**Computed mean nearest-neighbour distance, work function and density of states near the Fermi level for films that contain tantalum**

The table gives the mean nearest-neighbour distance, work function and density of states near the Fermi level calculated for 9 films that contain tantalum. The calculations were performed with the unnamed code at the PBEsol level.

| crystal | crystal structure | film | mean nearest-neighbour distance (Å) | work function (eV) | DOS within 0.2 eV of the Fermi level (states/eV per atom) |
|---|---|---|---|---|---|
| Ti2TaBi(110) | – | 12 Å, Bi at the surface | 2.78 | 4.2 | 0.872 |
| TiTaAl4(010) | Amm2 | 9.7 Å | 2.72 | 4.4 | 0.533 |
| TaW(010) | P2/m | 6.8 Å | 2.71 | 4.8 | 0.927 |
| TiTaAl2Ru4(11-20) | R-3m | 8.6 Å | 2.55 | 4.7 | 0.536 |
| Ta2Ni3(100) | P4/nmm | 9.4 Å | 2.50 | 4.3 | 0.871 |
| Ta2CS(11-20) | – | 8 Å, C at the surface | 2.23 | 4.1 | 0.486 |
| TaNbC2(11-20) | R-3m | 7.9 Å | 2.14 | 4.0 | 0.492 |
| Ta2C(11-20) | – | 8 Å, Ta at the surface | 2.10 | 4.0 | 0.829 |
| TaVC2(10-10) | R-3m | 4.4 Å | 2.01 | 4.1 | 0.728 |

Averaged over the 4 crystals that contain carbon, the work function is 4.0 eV. For the rest of the table, the average is 4.5 eV. A tendency for the mean nearest-neighbour distance to be larger in crystals whose work function is larger can be seen in the table. Contrary to this tendency, TiTaAl2Ru4(11-20) has a larger work function than Ti2TaBi(110) (4.7 eV against 4.2 eV), while its mean nearest-neighbour distance is smaller (2.55 Å against 2.78 Å).